Listed here are the maximum gap near the Fermi level and distance to the site's neighbours of 13 point defects in crystals that contain oxygen, each value calculated with r2SCAN in the unnamed code.

| crystal | crystal structure | defect | max. gap near the Fermi level (eV) | mean distance to neighbours (Å) |
|---|---|---|---|---|
| YTaO4 | P2/c | Sn-doped, cell of 24 atoms | 4.50 | 2.084 |
| HfW2O8 | P-3m1 | Mo-doped, cell of 33 atoms | 4.09 | 1.765 |
| Ba4Zr3O10 | I4/mmm | Ca-doped, cell of 34 atoms | 3.75 | 2.772 |
| LiNbO3 | R3c | Al-doped, cell of 40 atoms | 3.52 | 1.926 |
| SiO2 | C2/c | H-doped, cell of 36 atoms | 3.43 | 1.783 |
| AlBiO3 | R3c | Sb-doped, cell of 40 atoms | 3.24 | 2.369 |
| ZrTiPb2O6 | P4mm | Al-doped, cell of 30 atoms | 2.90 | 1.809 |
| CuScO2 | P6_3/mmc | S-doped, cell of 32 atoms | 2.09 | 2.108 |
| Bi2O3 | P31c | As-doped, cell of 40 atoms | 2.05 | 1.805 |
| TiO2 | rutile | 25% La | 1.72 | 2.412 |
| ZnO | zinc blende | Sn-doped, cell of 32 atoms | 1.17 | 2.168 |
| WO3 | P4/nmm | Rh-doped, cell of 32 atoms | 0.91 | 1.872 |
| Bi2TeO2 | I4/mmm | Sn-doped, cell of 25 atoms | 0.26 | 2.300 |

The maximum gap near the Fermi level ranges from 0.26 eV for Sn-doped Bi2TeO2 to 4.50 eV for Sn-doped YTaO4. I see no clear relation between the distance to the site's neighbours and the maximum gap near the Fermi level in this table. With a distance to the site's neighbours of 2.084 Å for Sn-doped YTaO4 and 2.108 Å for S-doped CuScO2, the two are close in distance to the site's neighbours. Their maximum gap near the Fermi level, however, is 4.50 eV and 2.09 eV.